## Calculated mean nearest-neighbour distance and surface energy of films with (11-20) faces

Below are 11 films with (11-20) faces with their mean nearest-neighbour distance and surface energy, all computed with MACE-MPA-0 using MACE.

| crystal | crystal structure | film | mean nearest-neighbour distance (Å) | surface energy (J/m²) |
|---|---|---|---|---|
| Al2NiAg(11-20) | R3m | 8.6 Å | 2.512 | 1.062 |
| GaInAs2(11-20) | P3m1 | 4.2 Å | 2.492 | 0.401 |
| HfMoN2(11-20) | P-6m2 | 4.4 Å | 2.058 | 1.645 |
| MgZnCdO3(11-20) | P3m1 | 7.7 Å | 2.071 | 1.325 |
| PtTe2(11-20) | CdI2 type | 6.1 Å | 2.624 | 0.605 |
| MgAlInO4(11-20) | R3m | 6.6 Å | 1.925 | 1.069 |
| Zr3MoN4(11-20) | P-6m2 | 7.8 Å | 2.158 | 1.795 |
| CaEu(11-20) | WC type | 7.8 Å | 3.904 | 0.427 |
| Al2O3(11-20) | R3m | 4.5 Å | 1.778 | 1.348 |
| LaCuAg(11-20) | P-6m2 | 4.6 Å | 2.833 | 0.847 |
| NaInSe2(11-20) | R-3m | 5.9 Å | 2.715 | 0.406 |

- In this table, a higher surface energy usually comes with a smaller mean nearest-neighbour distance.
- An exception: LaCuAg(11-20) has a higher surface energy than GaInAs2(11-20) (0.847 J/m² against 0.401 J/m²), yet its mean nearest-neighbour distance is larger (2.833 Å against 2.492 Å).
- The mean nearest-neighbour distance is largest for CaEu(11-20) (3.904 Å) and smallest for Al2O3(11-20) (1.778 Å).